# Calculated lattice parameter c, formation energy and lattice parameter b of crystals of space group Pmc2_1 that contain boron

The table lists the lattice parameter c, formation energy and lattice parameter b of 6 crystals of space group Pmc2_1 that contain boron, all calculated with PBEsol in GPAW.

```
crystal,c (Å),formation energy (eV/atom),b (Å)
FeMoB2,5.669,-0.433,4.33
MnFeB2,5.371,-0.487,4.03
AlBN2,4.559,-1.144,5.02
CrFeB2,5.436,-0.464,4.08
HfTiBC,6.127,-0.684,4.83
FeNiB2,5.197,-0.397,3.91
```

Crystals with a higher formation energy mostly have a smaller lattice parameter b. An exception is FeMoB2 against MnFeB2: FeMoB2 has the higher formation energy of the two (-0.433 eV/atom against -0.487 eV/atom), yet its lattice parameter b of 4.33 Å is larger than that of MnFeB2 (4.03 Å). The largest lattice parameter b in the table belongs to AlBN2 (5.02 Å), the smallest to FeNiB2 (3.91 Å).